The table that follows reports the outward shift of the neighbours, maximum shift of a host atom and defect formation energy of 14 platinum vacancies, each calculated with PET-OMat-S in UPET 0.3.1.

| crystal | crystal structure | defect | mean outward shift of neighbours (Å) | max. shift of a host atom (Å) | defect formation energy (eV) |
|---|---|---|---|---|---|
| TiPtSi | half-Heusler | Pt vacancy, cell of 23 atoms | −0.14 | 0.271 | 3.4 |
| Mn5Pt2Re | P4/mmm | Pt vacancy (next to 12 Mn), cell of 31 atoms | −0.04 | 0.054 | 3.3 |
| Fe6CoPt | P4/mmm | Pt vacancy, cell of 31 atoms | −0.14 | 0.143 | 2.3 |
| MnPtSb | half-Heusler | Pt vacancy, cell of 23 atoms | −0.12 | 0.126 | 2.0 |
| LaLuPt2Bi2 | R3m | Pt vacancy (next to 4 Bi, 1 La and 3 Lu), cell of 23 atoms | −0.05 | 0.145 | 1.8 |
| PdPt3Si4 | Pm | Pt vacancy (site 1 of 3), cell of 31 atoms | −0.10 | 0.243 | 1.8 |
| PdPtSi | half-Heusler | Pt vacancy, cell of 23 atoms | 0.02 | 0.061 | 1.8 |
| AlPt3 | I4/mcm | Pt vacancy (site 1 of 2), cell of 31 atoms | −0.06 | 0.082 | 1.6 |
| PtRh | P4/mmm | Pt vacancy, cell of 31 atoms | −0.06 | 0.068 | 1.4 |
| Al2PtRh | P4/mmm | Pt vacancy, −2.25% biaxial strain in the (001) plane, cell of 31 atoms | −0.09 | 0.087 | 1.2 |
| PdPt2 | I4/mmm | Pt vacancy, cell of 26 atoms | −0.06 | 0.079 | 0.9 |
| Pt | R-3m | Pt vacancy, +2.4% biaxial strain in the (111) plane, cell of 26 atoms | −0.07 | 0.078 | 0.8 |
| PtTe2 | Pa-3 | Pt vacancy, cell of 23 atoms | −0.08 | 0.105 | 0.5 |
| PtSi | Pnma | Pt vacancy, cell of 31 atoms | −0.11 | 0.240 | 0.5 |

For the 3 crystals that contain palladium, the mean outward shift of the neighbours comes to −0.05 Å, against −0.09 Å for all others. The outward shift of the neighbours and the maximum shift of a host atom largely run against each other, so a larger outward shift of the neighbours mostly comes with a smaller maximum shift of a host atom. The trend does not hold for the Pt vacancy in LaLuPt2Bi2 and the Pt vacancy in Al2PtRh. Although the outward shift of the neighbours of the Pt vacancy in LaLuPt2Bi2, −0.05 Å, is larger than that of the Pt vacancy in Al2PtRh, −0.09 Å, its maximum shift of a host atom is larger, at 0.145 Å against 0.087 Å. Each defect is taken as neutral, and its energy refers to exchange of atoms with the pure elements.